The table that follows gathers 10 crystals of space group R3m together with their Debye temperature and longitudinal speed of sound. The values are not measured but calculated, with PET-MAD-S 1.6 as implemented in UPET.

| crystal | elastic Debye temperature (K) | longitudinal speed of sound (km/s) |
|---|---|---|
| Si7Ge3C4 | 607 | 7.7 |
| Si5Ge5Sn2C2 | 395 | 5.7 |
| Ga3In2P5 | 357 | 5.4 |
| GaIn3SbP3 | 277 | 4.5 |
| V6BiSb3 | 279 | 4.5 |
| AlCuTe2 | 227 | 3.9 |
| MgZn3HgSe5 | 232 | 3.9 |
| Mg4HgTe5 | 164 | 3.4 |
| HgZnTe2 | 169 | 3.1 |
| Tl3S3N | 117 | 2.1 |

A higher longitudinal speed of sound goes, in most cases, with a higher Debye temperature. I note an exception in Mg4HgTe5 and HgZnTe2. Although Mg4HgTe5 has a higher longitudinal speed of sound (3.4 km/s) than HgZnTe2 (3.1 km/s), its Debye temperature of 164 K is lower than the 169 K found for HgZnTe2.

The longitudinal speed of sound ranges from 2.1 km/s for Tl3S3N to 7.7 km/s for Si7Ge3C4. I have separated the 3 crystals that contain mercury from the rest. Their mean longitudinal speed of sound is 3.5 km/s, against 4.8 km/s for the others.